# Point defects in crystals that contain lutetium: maximum shift of a host atom, density of states near the Fermi level and outward shift of the neighbours

The maximum shift of a host atom, density of states near the Fermi level and outward shift of the neighbours shown below were not measured but calculated, with PBE in the unnamed code, for 6 point defects in crystals that contain lutetium.

| crystal | crystal structure | defect | max. shift of a host atom (Å) | DOS within 0.4 eV of the Fermi level (states/eV per atom) | mean outward shift of neighbours (Å) |
|---|---|---|---|---|---|
| Lu3ScS4 | Pm-3m | Sc vacancy, cell of 31 atoms | 0.02 | 0.4 | 0.02 |
| LuRu2Si2 | I4/mmm | Ru-on-Lu antisite, cell of 25 atoms | 0.08 | 0.5 | -0.01 |
| LuMnCoSi2 | I-4m2 | Co vacancy, cell of 24 atoms | 0.08 | 0.7 | -0.08 |
| LuCu5 | F-43m | Cu-on-Lu antisite, cell of 24 atoms | 0.12 | 0.4 | -0.08 |
| LuTiSi | P4/nmm | Ti vacancy, cell of 23 atoms | 0.13 | 1.1 | -0.03 |
| LaLuRh6B4 | P6/mmm | Lu-on-Rh antisite, cell of 36 atoms | 0.70 | 0.4 | 0.26 |

It is worth checking whether the maximum shift of a host atom and the outward shift of the neighbours are related, but in this table there is no clear connection between them. Of all the crystals listed, the Lu-on-Rh antisite in LaLuRh6B4 has the largest maximum shift of a host atom (0.70 Å) and the Sc vacancy in Lu3ScS4 the smallest (0.02 Å).